### The mean nearest-neighbour distance and formation energy of crystals that contain tin

We calculated the mean nearest-neighbour distance and formation energy of 9 crystals that contain tin with PBE+D3(BJ) in VASP, and the results are listed below. Keep in mind that the mean atomic mass column is taken from the formula, not from the calculations.

```
crystal             mean nearest-neighbour distance (Å)  mean atomic mass (u)  formation energy (eV/atom)
Sn4Te3Se5 (P3m1)                                 2.8554                104.37                       -0.15
Sn4As3P (Pm-3m)                                  2.8403                 91.32                       -0.10
MoSnTe2Se2 (P3m1)                                2.7405                104.63                       -0.20
TaSnSe4 (P-6m2)                                  2.6755                102.59                       -0.42
GeSnAs2 (R3m)                                    2.5993                 85.30                        0.12
Zr4Hf3SnS16 (C2/m)                               2.5444                 63.83                       -1.51
TiSnSe2S2 (Cm)                                   2.5061                 64.77                       -0.78
MoSnS4 (P-6m2)                                   2.5003                 57.15                       -0.52
W3SnS8 (Imm2)                                    2.4280                 77.23                       -0.61
```

A larger mean nearest-neighbour distance mostly goes with a higher formation energy here, although the trend is not strict. Not every crystal fits, though. Sn4Te3Se5 has a larger mean nearest-neighbour distance than GeSnAs2 (2.8554 Å against 2.5993 Å), yet a lower formation energy (-0.15 eV/atom against 0.12 eV/atom). Taking the 4 crystals that contain sulfur on their own, their formation energy averages -0.85 eV/atom. For the remaining crystals the mean is -0.15 eV/atom. No crystal here goes above the formation energy of GeSnAs2, which is 0.12 eV/atom, or below that of Zr4Hf3SnS16, which is -1.51 eV/atom.